Each of the 9 point defects in crystals that contain selenium in the table was calculated with LDA in CP2K, and the table gives the resulting gap between filled and empty levels, defect formation energy and outward shift of the neighbours.

| crystal | crystal structure | defect | gap between filled and empty levels (eV) | defect formation energy (eV) | mean outward shift of neighbours (Å) |
|---|---|---|---|---|---|
| Cd4Te2SeS | Pmm2 | Se-on-Te antisite, cell of 32 atoms | 0.32 | −0.36 | −0.132 |
| In2TeSe | Pmn2_1 | Se-on-Te antisite (site 1 of 2), cell of 32 atoms | 0.10 | −0.32 | −0.061 |
| Cd2SeS | I-42d | Se-on-S antisite, cell of 40 atoms | 0.58 | 0.29 | 0.082 |
| ZnHgSe2 | R3m | Hg-on-Zn antisite, cell of 28 atoms | 0.00 | 0.86 | 0.171 |
| TiSnSe2S2 | P3m1 | Se-on-Sn antisite, cell of 24 atoms | 0.00 | 1.31 | −0.018 |
| Sn4Se3S5 | P3m1 | S vacancy (site 1 of 5), cell of 35 atoms | 0.48 | 1.63 | 0.090 |
| Sn4SeS7 | Cm | Se-on-Sn antisite (site 4 of 4), cell of 24 atoms | 0.64 | 1.72 | −0.018 |
| Pb2SeS | R-3m | Pb-on-Se antisite, cell of 28 atoms | 0.00 | 2.63 | 0.038 |
| SnSe2 | CdI2 type | Sn vacancy, cell of 26 atoms | 0.05 | 2.78 | −0.104 |

Among these crystals, the Hg-on-Zn antisite in ZnHgSe2 has the largest outward shift of the neighbours, 0.171 Å, and the Se-on-Te antisite in Cd4Te2SeS has the smallest, −0.132 Å. In this table, outward shift of the neighbours and defect formation energy show no clear relation to each other.

Only neutral defects are considered, and their energies are defined for exchange of atoms with the pure elements.